All values in this table were calculated with PBE, using CP2K. It covers the electron affinity, ionisation energy and surface energy of 9 films that contain oxygen.

| crystal | crystal structure | film | electron affinity (eV) | ionisation energy (eV) | surface energy (J/m²) |
|---|---|---|---|---|---|
| MgCd2O3(11-20) | P3m1 | 7.0 Å | 4.470 | 5.571 | 0.760 |
| LuTaO4(010) | C2/c | 16.3 Å | 3.666 | 7.181 | 1.311 |
| Li4WO4(101) | I4/m | 8.8 Å | 2.217 | 2.297 | 0.398 |
| TiO2(100) | C2/m | 17.6 Å | 4.829 | 7.530 | 0.727 |
| In2O3(10-11) | R-3c | 6.9 Å | 6.204 | 7.807 | 0.826 |
| Y2SO2(11-20) | P-3m1 | 7.6 Å | 2.019 | 4.594 | 1.152 |
| BaHfO2(11-20) | R3m | 7.4 Å | 2.187 | 2.235 | 0.035 |
| YTaO4(100) | I-4m2 | 4.0 Å | 2.594 | 7.015 | 0.556 |
| SiGeO4(010) | Cc | 4.4 Å | 4.277 | 8.360 | 0.442 |

- The largest electron affinity in the table belonged to In2O3(10-11), at 6.204 eV, and the smallest to Y2SO2(11-20), at 2.019 eV.
- Crystals with a larger electron affinity generally had a higher ionisation energy as well.
- MgCd2O3(11-20) and LuTaO4(010) went against this trend. MgCd2O3(11-20) had the larger electron affinity of the two (4.470 eV against 3.666 eV), yet its ionisation energy was lower: 5.571 eV against 7.181 eV.
- Another departure from the tendency was recorded for TiO2(100) against SiGeO4(010). Although TiO2(100) had the larger electron affinity of the two (4.829 eV versus 4.277 eV), its ionisation energy was lower than that of SiGeO4(010) (7.530 eV versus 8.360 eV).